### Crystals that contain zinc, calculated density, volume per atom and formation energy

For 15 crystals that contain zinc, the density, volume per atom and formation energy were calculated with LDA using VASP. The results are given below. The mean atomic mass is derived from the formula of each crystal and is not a calculated quantity. LDA usually gives volumes slightly smaller than measured, and therefore densities slightly too high.

| crystal | structure | density (g/cm³) | volume per atom (Å³) | formation energy (eV/atom) | mean atomic mass (u) |
|---|---|---|---|---|---|
| Sr2ZnWO6 | P2_1/c | 7.156 | 12.08 | -2.855 | 52.05 |
| ZnCdF4 | Cmmm | 5.472 | 12.84 | -2.387 | 42.30 |
| MgZnO2 | Fd-3m | 5.480 | 9.22 | -2.378 | 30.42 |
| ZnCdO2 | P4/mmm | 7.753 | 11.23 | -1.331 | 52.45 |
| Mg4ZnCdSe6 | P3m1 | 4.128 | 25.11 | -1.015 | 62.40 |
| MgZn4CdSe6 | P3m1 | 5.206 | 23.18 | -0.716 | 72.67 |
| NaLiZn3Te4 | P-43m | 5.004 | 27.16 | -0.511 | 81.83 |
| Li3ZnPt3Sn | Pmm2 | 11.408 | 14.38 | -0.493 | 98.77 |
| ZnCu2PbS4 | I-4 | 5.587 | 19.61 | -0.459 | 65.99 |
| Zn6P3Br2Cl | P31m | 4.314 | 21.83 | -0.445 | 56.70 |
| ZnHgTeS | P3m1 | 6.836 | 25.85 | -0.358 | 106.41 |
| ZnHg6S7 | I-4m2 | 7.423 | 23.86 | -0.327 | 106.67 |
| ZnSiP2 | I-42d | 3.510 | 18.38 | -0.325 | 38.85 |
| LaDyZnCd | F-43m | 8.050 | 24.71 | -0.273 | 119.80 |
| ZnHg3Te4 | P-43m | 7.675 | 31.85 | -0.196 | 147.19 |

ZnHg3Te4 shows the largest volume per atom, 31.85 Å³, while MgZnO2 shows the smallest volume per atom, 9.22 Å³. Where the mean atomic mass is higher, the volume per atom is usually larger as well. Li3ZnPt3Sn and Mg4ZnCdSe6 run against this tendency: Li3ZnPt3Sn has the higher mean atomic mass (98.77 u against 62.40 u), yet its volume per atom is smaller (14.38 Å³ against 25.11 Å³). Averaged over the 3 crystals that contain oxygen, the volume per atom is 10.84 Å³, against 22.40 Å³ for the rest.